This table collects calculated volume per atom and minimum direct gap for 10 crystals of space group C2/m, obtained with LDA in SIESTA 5.4.2.

```
crystal,volume per atom (Å³),minimum direct gap (eV)
Si3GeO8,8.08,3.792
MgZnO2,9.22,2.658
Li5TaO5,9.35,3.810
AlInO3,10.65,2.073
AgBiO2,17.49,1.662
Li2P3,18.13,0.708
W2Se3S,19.15,1.337
GaCuBr4,23.48,0.421
Ge4Te3Se,24.60,0.242
Pb4Te3Se,31.55,0.563
```

The minimum direct gap ranges from 0.242 eV for Ge4Te3Se to 3.810 eV for Li5TaO5. As a tendency, the volume per atom decreases as the minimum direct gap increases, so crystals with a larger minimum direct gap mostly show a smaller volume per atom. An exception is Li5TaO5, whose minimum direct gap of 3.810 eV is larger than that of Si3GeO8 (3.792 eV), while its volume per atom, 9.35 Å³, is larger than that of Si3GeO8, 8.08 Å³. Taking the 5 crystals that contain oxygen separately, their mean minimum direct gap is 2.799 eV, compared with 0.654 eV for the remaining crystals.